**A table of elastic constant C11 and Young's modulus for crystals that contain sulfur**

Below are 6 crystals that contain sulfur with their elastic constant C11 and Young's modulus, calculated with MS2 using GPAW.

```
crystal               C11 (GPa)  Young's modulus (GPa)
CsLi3S2 (P-3m1)              15                     10
LiAgS (half-Heusler)         83                     47
PbS (rock salt)             145                     81
GeS (rock salt)             192                    124
LaS (rock salt)             211                    108
CeS (rock salt)             256                    130
```

The highest elastic constant C11 belongs to CeS (256 GPa), the lowest elastic constant C11 to CsLi3S2 (15 GPa). On the whole, the elastic constant C11 and the Young's modulus rise together, though not in every case. Compare LaS and GeS. The elastic constant C11 is 211 GPa for LaS and 192 GPa for GeS, so LaS has the higher elastic constant C11. Still, its Young's modulus of 108 GPa is lower than the 124 GPa of GeS.